## Crystals of four elements: effective electron mass and band gap

The following 9 crystals of four elements were calculated with r2SCAN in the unnamed plane-wave code, and the table gives their effective electron mass and band gap.

```
crystal               electron mass (mₑ)  band gap (eV)
Si4GeC3O16 (C2)                     0.69            6.2
Li4GeCO6 (C2)                       1.30            5.0
Na4SeSO8 (F222)                     0.64            4.6
LaAl2BiO6 (P4_2/mcm)                0.49            3.4
Mg3ZnC4N8 (R-3m)                    0.63            3.0
AlGaHgSe4 (I-4)                     0.18            1.8
YScAlN3 (C2/c)                      0.34            1.0
Ag2SnSeS2 (Cmc2_1)                  0.09            0.5
FeAg2GeSe4 (Pmn2_1)                 0.09            0.4
```

Averaged over the 3 crystals that contain carbon, the effective electron mass is 0.87 mₑ, against 0.30 mₑ for the remaining crystals. There is a tendency for the effective electron mass to be larger in crystals whose band gap is larger, with some exceptions. Si4GeC3O16 and Li4GeCO6 do not follow this tendency. Si4GeC3O16 has the larger band gap (6.2 eV against 5.0 eV), but its effective electron mass (0.69 mₑ) is smaller than that of Li4GeCO6 (1.30 mₑ).